Crystals of space group Cc: volume per atom, band gap and density

Here we have 20 crystals of space group Cc, and the table gives their volume per atom, band gap and density as we calculate them with PBEsol in VASP. One column is not a calculated result: the mean atomic mass, which we read off the formula.

```
crystal      volume per atom (Å³)  band gap (eV)  mean atomic mass (u)  density (g/cm³)
TiSiN2O                     14.12          2.495                  24.0             2.82
ZrSiN2O                     15.34          3.362                  32.7             3.54
TiGeN2O                     15.41          2.577                  32.9             3.55
SnO2                        22.11          2.167                  50.2             3.77
Al2Se3                      24.55          1.827                  58.2             3.94
AlAgTeS                     24.88          1.293                  73.6             4.91
AlGaInAs3                   24.45          0.580                  72.7             4.94
Si5GeSb8                    28.38          0.000                  84.8             4.96
GaIn2AsP2                   24.31          0.587                  72.7             4.97
BaTeSe                      36.06          0.374                 114.6             5.28
In2CdSnAs3P                 27.41          0.000                  89.6             5.43
HfSiN2O                     15.05          3.753                  50.1             5.53
MgZn3Hg2Se6                 25.01          0.489                  91.3             6.06
AlIn2N3                     13.59          0.692                  49.8             6.08
Ge2SnN4                     12.43          0.866                  45.7             6.11
Si2PbN4                     11.81          0.889                  45.6             6.42
HfSi2N4                     10.59          1.860                  41.5             6.51
BiSbSe3                     26.91          0.224                 113.5             7.01
ScBiO3                      13.51          2.610                  60.4             7.42
TiAlWSn3                    20.10          0.000                 102.5             8.46
```

Band gap and mean atomic mass tend to pull in opposite directions here: a larger band gap usually comes with a lower mean atomic mass. One exception shows up with ScBiO3 and Si2PbN4: ScBiO3 has the larger band gap (2.610 eV against 0.889 eV), and still its mean atomic mass is higher, 60.4 u against 45.6 u.

The band gap increases all the way along this series, where only one element moves down its group: TiSiN2O 2.495 eV, ZrSiN2O 3.362 eV, HfSiN2O 3.753 eV. Among these crystals, 6 contain oxygen. Their band gap averages 2.827 eV, compared with 0.692 eV for the others.